**Band gap, density, volume per atom and formation energy of crystals that contain oxygen**

This memo covers 10 crystals that contain oxygen. For each one the table gives the band gap, density, volume per atom and formation energy, calculated with PBE+D3(BJ) in GPAW 26.7.0.

| crystal | structure | band gap (eV) | density (g/cm³) | volume per atom (Å³) | formation energy (eV/atom) |
|---|---|---|---|---|---|
| YIO | P4/nmm | 3.42 | 5.54 | 23.17 | -2.9720 |
| Sb3As5O12 | P1 | 3.26 | 4.71 | 16.43 | -1.2132 |
| ZrMoTeO8 | P3m1 | 3.25 | 4.00 | 16.70 | -1.9161 |
| SiGeCO2 | C222_1 | 2.09 | 4.18 | 11.49 | -1.1198 |
| SnO2 | P6_3mc | 1.67 | 6.32 | 13.21 | -1.5724 |
| CaZrI2O2 | P4mm | 1.02 | 5.26 | 21.93 | -2.5928 |
| VWO4 | P-6m2 | 0.00 | 7.50 | 11.03 | -1.9540 |
| Nb2SeO3 | P3m1 | 0.00 | 6.13 | 14.11 | -1.8154 |
| MoSO | P4/nmm | 0.00 | 5.93 | 13.45 | -0.9019 |
| TiWO4 | P-6m2 | 0.00 | 7.20 | 11.37 | -2.1726 |

In general, a higher density goes with a smaller band gap in this set, with some exceptions. Not every crystal fits. Compared with SiGeCO2, YIO has a higher density (5.54 g/cm³ versus 4.18 g/cm³) but a larger band gap (3.42 eV versus 2.09 eV).